## Density of states at the Fermi level and mean nearest-neighbour distance across a set of films with (010) faces

Using the unnamed code with r2SCAN, the density of states at the Fermi level and mean nearest-neighbour distance were calculated for 11 films with (010) faces, and the results are gathered in the table.

\begin{tabular}{lrrrr}
\hline
crystal & crystal structure & film & DOS at the Fermi level (states/eV per atom) & mean nearest-neighbour distance (Å) \\
\hline
HfTi2TaSi4(010) & – & 10 Å, Hf at the surface & 0.715 & 2.476 \\
NiPtSiGe(010) & Pmc2\_1 & 11.9 Å & 0.471 & 2.347 \\
NiPtSi2(010) & Pmc2\_1 & 17.6 Å & 0.460 & 2.315 \\
ZrTi2N3(010) & Immm & 8.8 Å & 0.428 & 2.088 \\
Ni2PdPtSi2Ge2(010) & – & 12 Å, Pd at the surface & 0.413 & 2.354 \\
TiTaSi2(010) & – & 10 Å, Ta at the surface & 0.412 & 2.460 \\
Ni2PtRuSi2Ge2(010) & – & 12 Å, Ru at the surface & 0.396 & 2.332 \\
Ti2TaVSi4(010) & – & 10 Å, V at the surface & 0.333 & 2.460 \\
Cu5Pt(010) & C2/m & 11.8 Å & 0.320 & 2.526 \\
TiSi2(010) & Immm & 8.5 Å & 0.304 & 2.593 \\
Nb2VWO8(010) & Cmm2 & 3.4 Å & 0.197 & 1.938 \\
\hline
\end{tabular}

No obvious connection between the mean nearest-neighbour distance and the density of states at the Fermi level emerges from these values. The mean nearest-neighbour distance of HfTi2TaSi4(010), 2.476 Å, is close to that of TiTaSi2(010), 2.460 Å. Their density of states at the Fermi level values, however, are clearly apart (0.715 states/eV per atom for HfTi2TaSi4(010) and 0.412 states/eV per atom for TiTaSi2(010)).